Using CP2K 2026.2 and PBE, the ionisation energy, mean nearest-neighbour distance, electron affinity and band gap were calculated for 7 films that contain nitrogen, as listed in the table below.

```
crystal,crystal structure,film,ionisation energy (eV),mean nearest-neighbour distance (Å),electron affinity (eV),band gap (eV)
TaNO(001),P2_1/c,7.6 Å,6.98,1.94,4.9,2.0
Al2Ga5In3N10(11-20),–,"8 Å, Al at the surface",5.62,1.93,4.6,1.0
AlGaAsN(11-20),P3m1,7.0 Å,4.89,2.03,4.0,0.9
ScAlIn2N4(010),–,"9 Å, Al at the surface",4.71,2.18,4.0,0.7
Ga5In3As2N10(11-20),–,"8 Å, As at the surface",5.11,1.97,3.9,1.2
ScN(001),rock salt,6.8 Å,3.55,2.20,3.4,0.2
AlBN2(11-20),P3m1,8.6 Å,5.18,1.60,2.4,2.8
```

Of all the crystals listed, AlBN2(11-20) comes out with the largest band gap (2.8 eV), while ScN(001) has the smallest (0.2 eV). The mean nearest-neighbour distance mostly falls as the band gap rises. TaNO(001) does not fit this tendency. Its band gap is larger than that of Al2Ga5In3N10(11-20) (2.0 eV against 1.0 eV), yet its mean nearest-neighbour distance is larger (1.94 Å against 1.93 Å).